# Calculated lattice parameter b and volume per atom for crystals of space group Immm that contain carbon

The table lists 7 crystals of space group Immm that contain carbon with their lattice parameter b and volume per atom. All values were calculated with PET-OMAD-S in UPET 0.3.1.

| crystal | b (Å) | volume per atom (Å³) |
|---|---|---|
| Ca3MgC8 | 6.21 | 15.8 |
| CaMg3C8 | 5.95 | 13.7 |
| NbMo3SiC3 | 4.60 | 11.8 |
| Zr2TiC3 | 4.57 | 11.8 |
| NbV3SiC3 | 4.53 | 10.8 |
| Ta2Nb3C5 | 4.45 | 11.0 |
| Ta6NbC7 | 4.44 | 11.0 |

A trend is visible. Crystals with a larger lattice parameter b mostly show a larger volume per atom. Not every pair follows this. NbV3SiC3 has a lattice parameter b of 4.53 Å, and Ta6NbC7 one of 4.44 Å. The volume per atom of NbV3SiC3 is smaller, however, at 10.8 Å³ compared with 11.0 Å³.

Among these crystals, the lattice parameter b of Ca3MgC8 is largest, namely 6.21 Å. That of Ta6NbC7 is smallest, namely 4.44 Å. On average, the lattice parameter b is 4.50 Å for the 4 crystals that contain niobium, and 5.58 Å for the rest.